We ran PBEsol calculations in Quantum ESPRESSO on 6 films that contain oxygen and collected their band gap, ionisation energy and electron affinity in the table below. We did not relax the structures again here. They come from an earlier relaxation with LDA.

| crystal | crystal structure | film | band gap (eV) | ionisation energy (eV) | electron affinity (eV) |
|---|---|---|---|---|---|
| HfSnO4(100) | Cmmm | 13.4 Å | 1.574 | 7.50 | 5.930 |
| GeO2(0001) | P3_121 | 5.6 Å | 2.176 | 7.98 | 5.800 |
| Ta2O5(010) | Cmmm | 19.3 Å | 0.962 | 5.62 | 4.654 |
| SiO2(110) | C222_1 | 12.9 Å | 2.383 | 6.83 | 4.442 |
| TiO2(110) | I4_1/amd | 6.6 Å | 2.242 | 6.47 | 4.232 |
| CaZrO3(11-20) | P3m1 | 5.3 Å | 3.496 | 5.11 | 1.610 |

Where the electron affinity is larger, the band gap is usually smaller. Take HfSnO4(100) (electron affinity 5.930 eV, band gap 1.574 eV) and Ta2O5(010) (electron affinity 4.654 eV, band gap 0.962 eV). The first has the larger electron affinity, but its band gap is larger, which goes against the trend.